Crystals of space group Pmma that contain nitrogen, with calculated shear modulus, minimum optical phonon frequency, lattice parameter b and lattice parameter c

Below are 6 crystals of space group Pmma that contain nitrogen. For each, the table gives shear modulus, minimum optical phonon frequency, lattice parameter b and lattice parameter c as calculated with MACE-MPA-0 in MACE.

```
crystal  shear modulus (GPa)  min. optical phonon at Γ (cm⁻¹)   b (Å)  c (Å)
NbMoN2                160.32                            66.72  2.8962   5.04
NbVN2                 138.76                            71.83  2.9314   5.10
AlHgNO                 30.64                            45.06  3.2079   6.39
LaGeNO2               105.91                          -150.40  3.8651   5.58
AlMoN2                144.66                           125.94  2.8398   5.33
Mn2Fe2N                90.47                            58.44  3.7386   5.29
```

Shear modulus ranges from 30.64 GPa for AlHgNO to 160.32 GPa for NbMoN2. There is a tendency here. Crystals with a higher shear modulus usually have a smaller lattice parameter c. Compare LaGeNO2 with Mn2Fe2N. LaGeNO2 has the higher shear modulus (105.91 GPa against 90.47 GPa), but its lattice parameter c is larger (5.58 Å against 5.29 Å).

Negative frequencies in the table are imaginary frequencies. Where one appears, the structure is not stable in this form.